The table lists the degree of spin polarisation near the Fermi level, density of states near the Fermi level and maximum atomic spin moment of 8 crystals of space group P-6m2, as calculated with revTPSS in VASP. Relaxation of the crystal structures had been carried out with PBE in advance.

| crystal | degree of spin polarisation (%) | DOS within 0.2 eV of the Fermi level (states/eV per atom) | max. spin moment of an atom (μB) |
|---|---|---|---|
| Zr3Mn3Sn2 | 2.4 | 0.9 | 3.41 |
| Sc3Mn3Sn2 | 40.2 | 0.8 | 3.38 |
| MnZn3 | 16.7 | 0.7 | 2.82 |
| Fe2CoPd | 75.5 | 1.3 | 2.79 |
| Fe2CoNi | 71.5 | 1.1 | 2.52 |
| Cr3Fe3Sn2 | 25.0 | 0.6 | 2.30 |
| CoNiPd | 75.2 | 1.1 | 2.02 |
| Ta3Mn3Sn2 | 13.4 | 0.9 | 1.98 |

Among the crystals listed, the maximum atomic spin moment is largest for Zr3Mn3Sn2 at 3.41 μB and smallest for Ta3Mn3Sn2 at 1.98 μB. No clear relation between the maximum atomic spin moment and the degree of spin polarisation near the Fermi level is seen in this table. Despite almost equal values of maximum atomic spin moment, 3.41 μB for Zr3Mn3Sn2 and 3.38 μB for Sc3Mn3Sn2, the degree of spin polarisation near the Fermi level is 2.4 % for the one and 40.2 % for the other.